Here are 11 crystals of three elements, each with its elastic constant C44, elastic constant C11 and Young's modulus. The numbers come from calculations with SevenNet-0, run in SevenNet 0.13.0.

```
crystal,C44 (GPa),C11 (GPa),Young's modulus (GPa)
BeGeN2 (I-42d),167.4,277.29,291
Sr4Hf3O10 (I4/mmm),66.1,297.99,204
Hf5Al2C3 (R-3m),60.3,225.55,162
Sc3C2Cl (P-3m1),51.3,236.55,166
ScGaN2 (P3m1),47.8,214.59,136
Ga2Ni2Sn (P4/mbm),19.9,143.03,59
AgSbF4 (R-3m),16.0,103.06,49
AgAu5Sn6 (P-3m1),12.1,71.36,21
EuAlGa3 (I4mm),9.2,58.98,29
Al2Pt8Te (P4/mmm),8.6,208.16,64
Cu2ICl (P3m1),8.4,60.49,29
```

As a rule, the Young's modulus is higher where the elastic constant C11 is higher. Compare AgAu5Sn6 with EuAlGa3. The elastic constant C11 is 71.36 GPa for AgAu5Sn6 and 58.98 GPa for EuAlGa3. The Young's modulus is 21 GPa for AgAu5Sn6 and 29 GPa for EuAlGa3. So AgAu5Sn6 has the higher elastic constant C11 but the lower Young's modulus. BeGeN2 has the highest Young's modulus in the table. The lowest belongs to AgAu5Sn6.